The table lists maximum zone-centre phonon frequency without LO shift and degree of spin polarisation near the Fermi level for 15 crystals that contain manganese. All values were calculated with r2SCAN in the unnamed code.

| crystal | structure | max. phonon at Γ, no LO shift (cm⁻¹) | degree of spin polarisation (%) |
|---|---|---|---|
| MnO | wurtzite | 442.03 | 100.0 |
| MnFeF6 | R-3 | 590.77 | 96.8 |
| Mn4Co3Ni | P4/mmm | 315.34 | 83.7 |
| MnAlRu2 | Heusler | 341.43 | 61.3 |
| MnNiSb | half-Heusler | 231.79 | 56.5 |
| MnAlNi2 | Heusler | 322.89 | 49.8 |
| MnNiSn | P6_3/mmc | 247.41 | 49.3 |
| MnPdO2 | R-3m | 580.76 | 39.9 |
| MnAlCo2 | Heusler | 356.26 | 30.0 |
| MnFe2Pt5 | I4/mmm | 234.19 | 28.4 |
| Mn2C | I4/mcm | 405.84 | 17.8 |
| MnBe3 | Cu3Au type | 587.04 | 16.1 |
| MnGaNiRh | Pmmm | 275.92 | 8.1 |
| Sr2MnO3 | Immm | 534.59 | 5.2 |
| MnNi4Ge3 | Im-3m | 261.10 | 1.0 |

Of these crystals, MnO has the highest degree of spin polarisation near the Fermi level, at 100.0 %. MnNi4Ge3 has the lowest degree of spin polarisation near the Fermi level, at 1.0 %. The maximum zone-centre phonon frequency without LO shift and the degree of spin polarisation near the Fermi level show no clear relation here.